Table of Fermi velocity and density of states near the Fermi level for crystals of two elements

The following Fermi velocity and density of states near the Fermi level of 10 crystals of two elements come from calculations I ran in GPAW with PW91. Structural relaxation was done separately, with PBE, before these runs. The mean atomic mass column comes from the formula alone, not from the calculations.

```
crystal	mean atomic mass (u)	mean Fermi velocity (×10⁵ m/s)	DOS within 0.2 eV of the Fermi level (states/eV per atom)
LiAl3 (I4/mmm)	21.97	11.086	0.33
Ga2Cu (CdI2 type)	67.66	10.712	0.29
NaIn (Fd-3m)	68.91	7.334	0.26
NaTl (Fd-3m)	113.69	6.636	0.40
Ta2Mo (Fmmm)	152.62	5.473	0.92
AgTe (zinc blende)	117.73	5.438	0.89
FePd (P4/mmm)	81.13	4.659	0.69
BaPb (Cmcm)	172.26	3.740	0.43
VPt3 (I4/mmm)	159.05	3.032	0.92
FeS (NiAs type)	43.95	2.706	1.03
```

- As a rule, a higher Fermi velocity goes with a lower density of states near the Fermi level here, with some exceptions.
- Ta2Mo and BaPb go against this: Ta2Mo has the higher Fermi velocity of the two (5.473 ×10⁵ m/s against 3.740 ×10⁵ m/s), yet its density of states near the Fermi level is higher (0.92 states/eV per atom against 0.43 states/eV per atom).
- I find the largest value of density of states near the Fermi level for FeS, 1.03 states/eV per atom, and the smallest for NaIn, 0.26 states/eV per atom.